Minimum optical phonon frequency and Fermi velocity across a set of crystals of space group I4/mmm

The workflow computed minimum optical phonon frequency and Fermi velocity for 17 crystals of space group I4/mmm. It used PBEsol as the method and the unnamed code as the program. The results are collected in the following table. The chemical formula alone gives the mean atomic mass. It is listed for reference, not as a calculated result.

| crystal | min. optical phonon at Γ (cm⁻¹) | mean Fermi velocity (×10⁵ m/s) | mean atomic mass (u) |
|---|---|---|---|
| LuC2 | 332.62 | 10.27 | 66.3 |
| TaSi2 | 269.64 | 7.64 | 79.0 |
| NbAl2 | 227.00 | 4.44 | 49.0 |
| Al3Mo | 197.77 | 3.13 | 44.2 |
| Cu3Pd | 153.89 | 7.78 | 74.3 |
| MoC2 | 131.80 | 5.74 | 40.0 |
| CuPd2 | 129.32 | 3.11 | 92.1 |
| Ti2InCu | 129.21 | 3.40 | 68.5 |
| TaPd2 | 128.92 | 4.08 | 131.3 |
| Zr3In | 127.47 | 3.12 | 97.1 |
| Zr2Ag | 119.53 | 4.16 | 96.8 |
| Ta2CuRh | 116.55 | 4.55 | 132.1 |
| Al3Sn | 102.51 | 12.96 | 49.9 |
| MoPb2 | 98.50 | 4.08 | 170.1 |
| VCd3 | 94.44 | 3.37 | 97.0 |
| Pt2Mo | 85.80 | 2.33 | 162.0 |
| NbRu2 | 74.55 | 4.30 | 98.3 |

The data show an inverse tendency. A higher mean atomic mass generally comes with a lower minimum optical phonon frequency. The tendency does not hold for every pair. For CuPd2, the mean atomic mass is higher than for Al3Sn (92.1 u and 49.9 u), but the minimum optical phonon frequency is higher (129.32 cm⁻¹ and 102.51 cm⁻¹). Compare NbAl2 with Al3Sn. Their mean atomic mass values, 49.0 u and 49.9 u, are nearly the same. Their minimum optical phonon frequency values, 227.00 cm⁻¹ and 102.51 cm⁻¹, are clearly different. The minimum optical phonon frequency ranges from 74.55 cm⁻¹ for NbRu2 to 332.62 cm⁻¹ for LuC2.